Calculated mean nearest-neighbour distance and density of crystals of space group P3m1

This table contains 11 crystals of space group P3m1. Their mean nearest-neighbour distance and density were computed in the unnamed plane-wave code with rVV10. The values of mean atomic mass were obtained from the formula, not from the calculations.

```
crystal	mean nearest-neighbour distance (Å)	density (g/cm³)	mean atomic mass (u)
MgTiGe2O5	1.992	3.8	33.05
MgGe2PbO5	2.121	5.6	50.75
ScInGe2S5	2.573	3.8	51.70
FeBrCl	2.543	4.1	57.07
Ga2BrN	2.319	4.6	58.34
SnSeS	2.691	5.0	76.58
AlGe2SbTe5	2.913	5.7	103.56
WSnTe2S2	2.720	6.6	103.64
GaGe2SbTe5	2.965	6.0	108.30
InGe2SbTe5	2.971	6.0	113.32
Hg8WSe6S	2.650	7.6	143.40
```

A tendency is seen for the density to rise with the mean atomic mass: a higher mean atomic mass mostly goes with a higher density. An exception is found in FeBrCl and MgGe2PbO5: the mean atomic mass of FeBrCl is higher (57.07 u against 50.75 u), yet its density is lower (4.1 g/cm³ against 5.6 g/cm³). That FeBrCl is less dense than MgGe2PbO5 despite its heavier atoms follows from the space they occupy. The volume per atom is 23.0 Å³ in FeBrCl and 15.1 Å³ in MgGe2PbO5, and since density is mean atomic mass over volume per atom, the larger volume of FeBrCl decides the comparison. The mean atomic mass is nearly the same for MgGe2PbO5 (50.75 u) and ScInGe2S5 (51.70 u), but the density differs clearly: 5.6 g/cm³ against 3.8 g/cm³. For the 4 entries that contain tellurium, the mean density comes to 6.1 g/cm³. The other entries give a mean of 4.9 g/cm³.